**A table of electron affinity, ionisation energy and minimum direct gap for films with (100) faces that contain selenium**

The table lists the electron affinity, ionisation energy and minimum direct gap of 12 films with (100) faces that contain selenium, calculated with HSE06@PBE in GPAW. The crystal structures had been relaxed with PBE before these calculations.

```json
[
  {"crystal": "SrAgSeF(100)", "crystal structure": "P4/nmm", "film": "6.3 Å", "electron affinity (eV)": 2.886, "ionisation energy (eV)": 4.318, "minimum direct gap (eV)": 1.4},
  {"crystal": "GaInTeSe(100)", "crystal structure": "C2", "film": "12.7 Å", "electron affinity (eV)": 4.150, "ionisation energy (eV)": 5.408, "minimum direct gap (eV)": 1.5},
  {"crystal": "SiSnSeO3(100)", "crystal structure": "–", "film": "9 Å, Se at the surface", "electron affinity (eV)": 4.607, "ionisation energy (eV)": 5.509, "minimum direct gap (eV)": 0.9},
  {"crystal": "Bi2Se3(100)", "crystal structure": "Pnma", "film": "11.7 Å", "electron affinity (eV)": 4.193, "ionisation energy (eV)": 5.744, "minimum direct gap (eV)": 1.6},
  {"crystal": "Pd3Pt3Se2S4(100)", "crystal structure": "–", "film": "9 Å, Se at the surface", "electron affinity (eV)": 5.179, "ionisation energy (eV)": 6.041, "minimum direct gap (eV)": 1.0},
  {"crystal": "In2SeS(100)", "crystal structure": "Pmn2_1", "film": "4.1 Å", "electron affinity (eV)": 4.347, "ionisation energy (eV)": 6.092, "minimum direct gap (eV)": 1.8},
  {"crystal": "Al2SeS(100)", "crystal structure": "Pmn2_1", "film": "3.7 Å", "electron affinity (eV)": 3.089, "ionisation energy (eV)": 6.133, "minimum direct gap (eV)": 3.1},
  {"crystal": "Ge4Se5S3(100)", "crystal structure": "C2", "film": "15.3 Å", "electron affinity (eV)": 4.093, "ionisation energy (eV)": 6.359, "minimum direct gap (eV)": 2.3},
  {"crystal": "In2Se3(100)", "crystal structure": "Imm2", "film": "6.2 Å", "electron affinity (eV)": 4.135, "ionisation energy (eV)": 6.435, "minimum direct gap (eV)": 2.4},
  {"crystal": "Zn2CdSeS2(100)", "crystal structure": "Imm2", "film": "4.0 Å", "electron affinity (eV)": 3.262, "ionisation energy (eV)": 6.557, "minimum direct gap (eV)": 3.3},
  {"crystal": "Li3PSe2S2(100)", "crystal structure": "P-42_1m", "film": "15.4 Å", "electron affinity (eV)": 3.722, "ionisation energy (eV)": 6.564, "minimum direct gap (eV)": 2.9},
  {"crystal": "MgZn2SeS2(100)", "crystal structure": "I-4m2", "film": "4.0 Å", "electron affinity (eV)": 3.007, "ionisation energy (eV)": 6.693, "minimum direct gap (eV)": 3.7}
]
```

The largest minimum direct gap belongs to MgZn2SeS2(100), at 3.7 eV, while SiSnSeO3(100) has the smallest, at 0.9 eV. As a tendency, the minimum direct gap increases with the ionisation energy, so crystals with a higher ionisation energy mostly show a larger minimum direct gap. SiSnSeO3(100) goes against this tendency: its ionisation energy is higher than that of SrAgSeF(100) (5.509 eV against 4.318 eV), yet its minimum direct gap is smaller (0.9 eV against 1.4 eV). Likewise, Pd3Pt3Se2S4(100) has a higher ionisation energy than GaInTeSe(100) (6.041 eV and 5.408 eV), while its minimum direct gap is smaller, with 1.0 eV compared with 1.5 eV.